For this exercise we took 7 crystals of space group I4_1/amd and calculated their static permittivity, volume per atom and birefringence with PBE, using VASP 6.6.1. The results are in the table.

| crystal | static relative permittivity | volume per atom (Å³) | birefringence, extraordinary less ordinary index |
|---|---|---|---|
| HfO2 | 13.4 | 14.1 | −0.02 |
| TaBO4 | 15.2 | 9.1 | 0.00 |
| ZrO2 | 16.8 | 14.6 | −0.05 |
| NbBO4 | 18.1 | 9.1 | −0.02 |
| LaNO4 | 21.1 | 12.6 | 0.20 |
| BiVO4 | 49.2 | 14.8 | 0.36 |
| TiO2 | 59.5 | 11.7 | −0.11 |

Looking down the static permittivity column, we found the largest value for TiO2 (59.5) and the smallest for HfO2 (13.4). In this set of crystals, the volume per atom told us little about the static permittivity. We saw no clear pattern between them. We compared ZrO2 and BiVO4, which had nearly the same volume per atom: 14.6 Å³ and 14.8 Å³. Their static permittivity came out clearly different, at 16.8 and 49.2.